# Table of minimum direct gap, density and mean nearest-neighbour distance for crystals of space group P4mm

I calculated the minimum direct gap, density and mean nearest-neighbour distance of 6 crystals of space group P4mm with r2SCAN+rVV10, using VASP, and the table lists the results. The column of mean atomic mass needs no calculation, since the formula fixes it.

```
crystal    minimum direct gap (eV)  density (g/cm³)  mean nearest-neighbour distance (Å)  mean atomic mass (u)
MgSnSe2                       1.03             4.54                               2.6611                    75
SrSnBr2O2                     0.17             5.37                               2.5102                    66
CdSnO2                        1.19             6.60                               2.1790                    66
MgSnS2                        1.54             3.50                               2.5343                    52
MgSnO2                        2.42             4.21                               2.0338                    44
SrTiO3                        2.61             5.12                               2.1018                    37
```

I see a general tendency for the minimum direct gap to be smaller in crystals whose mean atomic mass is higher. Compare MgSnSe2 and SrSnBr2O2. Although the mean atomic mass of MgSnSe2 (75 u) is higher than that of SrSnBr2O2 (66 u), the minimum direct gap of MgSnSe2 (1.03 eV) is larger than that of SrSnBr2O2 (0.17 eV). I find the largest minimum direct gap for SrTiO3 and the smallest for SrSnBr2O2, at 2.61 eV and 0.17 eV respectively.